## Exercise: densities across crystals of space group Pmmm

Using VASP with PBEsol, densities were computed for 14 crystals of space group Pmmm, and these values make up the table below. Keep in mind that the mean atomic mass follows from the formula alone.

```
crystal        mean atomic mass (u)  density (g/cm³)
CdSiB4                        30.62              5.1
TiMoB4                        31.18              6.1
HfTi2VO8                      37.76              5.8
Y3Sc4GaN8                     39.27              5.3
Co3PtSi8                      49.71              6.2
Mn3CoNi8                      57.77              9.0
Nb4P3C                        59.57              6.7
InSnIO3                       68.07              6.7
Fe2Ni4PdPt                    81.00             11.3
Rb2SrSnIBr5                   90.37              3.6
Ti2CoCu2Pt2Ru                 96.62             12.2
MnCoPdPt                     103.84             13.0
Hf2AlPt                      144.76             13.6
HgPt10Si2Pb                  172.48             17.9
```

Next, set mean atomic mass against density. On the whole, the crystals with a higher mean atomic mass are those with a higher density. Against the tendency, Rb2SrSnIBr5 combines a higher mean atomic mass than Co3PtSi8 (90.37 u against 49.71 u) with a density that is lower (3.6 g/cm³ against 6.2 g/cm³). Density is the mean atomic mass divided by the volume per atom. For Rb2SrSnIBr5 the volume per atom is 41.273 Å³, against 13.255 Å³ for Co3PtSi8, which is enough to make Rb2SrSnIBr5 the less dense crystal even though its atoms are heavier. Reading down the column, HgPt10Si2Pb has the highest density, 17.9 g/cm³, and Rb2SrSnIBr5 the lowest, 3.6 g/cm³.